# Maximum gap near the Fermi level, distance to the site's neighbours and maximum atomic spin moment of point defects in crystals that contain oxygen

The table lists maximum gap near the Fermi level, distance to the site's neighbours and maximum atomic spin moment for 16 point defects in crystals that contain oxygen, all computed with r2SCAN in VASP.

| crystal | crystal structure | defect | max. gap near the Fermi level (eV) | mean distance to neighbours (Å) | max. spin moment of an atom (μB) |
|---|---|---|---|---|---|
| CaO | rock salt | 6.25% Ge | 1.41 | 2.6671 | 0.7 |
| Zr3HfO8 | P-4m2 | 8.33% Y | 4.71 | 2.2505 | 0.1 |
| NiO | R-3m | Ca-doped, cell of 28 atoms | 2.18 | 2.2410 | 1.6 |
| Al4CdO7 | C2/c | 12.5% Hg | 2.51 | 2.2031 | 0.2 |
| MgZnO2 | R-3m | Li-doped, cell of 32 atoms | 3.24 | 2.1441 | 0.1 |
| Sc2Si2O7 | Fd-3m | Cd-doped, cell of 44 atoms | 4.16 | 2.1378 | 0.1 |
| AlCuO2 | P6_3/mmc | Cd-doped, cell of 32 atoms | 1.03 | 2.1222 | 0.2 |
| NaNO3 | R-3c | 8.33% F | 1.52 | 2.0946 | 0.3 |
| Ti2GaCuO6 | R3 | Mn-doped, cell of 40 atoms | 0.94 | 2.0661 | 4.4 |
| HfWO5 | Cc | Ta-doped, cell of 28 atoms | 2.21 | 2.0149 | 0.6 |
| Ta2O5 | C2/m | 12.5% Sn | 2.43 | 1.9951 | 0.5 |
| BeO | wurtzite | 4.17% P | 5.26 | 1.9883 | 0.3 |
| TaVO5 | P4/nmm | Sn-doped, cell of 28 atoms | 2.43 | 1.9243 | 0.1 |
| SiO2 | I-42d | N-doped, cell of 24 atoms | 3.76 | 1.7016 | 0.6 |
| ZnN2O6 | Pa-3 | Si-doped, cell of 36 atoms | 3.39 | 1.5559 | 0.2 |
| B6O | R-3m | 12.5% N | 1.05 | 1.4776 | 0.4 |

At 2.6671 Å, the distance to the site's neighbours of CaO with 6.25% Ge is the largest here. The distance to the site's neighbours of B6O with 12.5% N, 1.4776 Å, is the smallest. In this set, the distance to the site's neighbours shows no clear trend with the maximum atomic spin moment.